**Crystals of space group Pm-3m, calculated bulk modulus and Young's modulus**

The table lists bulk modulus and Young's modulus for 10 crystals of space group Pm-3m. All values were calculated at the PBE level with VASP 6.6.1.

```
crystal  bulk modulus (GPa)  Young's modulus (GPa)
Ti3NbN4              285.48                    465
Hf3CrN4              253.68                    396
Hf3NbN4              278.79                    382
Zr3NbN4              262.34                    373
CeZr3O8              218.43                    243
Y4P3S                 89.41                    150
Sc3InB                78.00                    133
Mg3ZnN                71.20                    118
Cd4SeS3               69.51                     84
SrCo3O4              138.62                     75
```

The highest Young's modulus in the table belongs to Ti3NbN4, at 465 GPa. The lowest belongs to SrCo3O4, at 75 GPa. Crystals with a higher Young's modulus mostly have a higher bulk modulus as well. An example against the trend: Sc3InB has a Young's modulus of 133 GPa, SrCo3O4 one of 75 GPa. The bulk modulus of Sc3InB is 78.00 GPa, which is lower than 138.62 GPa for SrCo3O4. One element moves down its group in Ti3NbN4 465 GPa, Zr3NbN4 373 GPa, Hf3NbN4 382 GPa. The Young's modulus does not follow this in a single direction.